Table of density, density of states near the Fermi level and mean nearest-neighbour distance: crystals that contain palladium

Calculated with r2SCAN in VASP, the density, density of states near the Fermi level and mean nearest-neighbour distance of 13 crystals that contain palladium are listed here. The mean atomic masses are fixed by the formulas and were not calculated.

| crystal | structure | density (g/cm³) | mean atomic mass (u) | DOS within 0.2 eV of the Fermi level (states/eV per atom) | mean nearest-neighbour distance (Å) |
|---|---|---|---|---|---|
| PdBi | NiAs type | 11.555 | 158 | 0.430 | 2.8518 |
| PdBi | CsCl type | 12.335 | 158 | 0.380 | 3.0213 |
| InAu2Pd | P3m1 | 14.042 | 154 | 0.358 | 2.7826 |
| PdWGe | P4/nmm | 12.495 | 121 | 0.587 | 2.5978 |
| ScHgPd2 | Heusler | 10.884 | 115 | 0.562 | 2.8319 |
| In3Pd2 | P-3m1 | 9.235 | 111 | 0.274 | 2.7571 |
| Ag2PdSn | P2_1/m | 10.289 | 110 | 0.334 | 2.8140 |
| Pd2Pt3RuSi3 | Amm2 | 12.546 | 109 | 0.421 | 2.4245 |
| PdRh5 | P-3m1 | 12.311 | 103 | 1.396 | 2.6780 |
| ZrPdTe2S2 | P2/m | 5.911 | 86 | 0.237 | 2.6050 |
| Al3Pd4Ge | R3 | 8.247 | 72 | 0.198 | 2.5613 |
| Mn2CoPd | P4/mmm | 8.518 | 69 | 0.329 | 2.5516 |
| BaPd3O4 | Cmmm | 6.687 | 65 | 0.530 | 2.1265 |

Density and mean atomic mass tend to rise together in this table. The tendency fails for Pd2Pt3RuSi3 and PdBi (NiAs type): density 12.546 g/cm³ against 11.555 g/cm³, mean atomic mass 109 u against 158 u. The crystal with the higher density, Pd2Pt3RuSi3, has the lower mean atomic mass. The volume per atom of PdBi (NiAs type), 22.66 Å³, exceeds that of Pd2Pt3RuSi3, 14.46 Å³, enough to make PdBi (NiAs type) the less dense of the two although its atoms are heavier. The highest density is that of InAu2Pd, at 14.042 g/cm³, and the lowest is that of ZrPdTe2S2, at 5.911 g/cm³.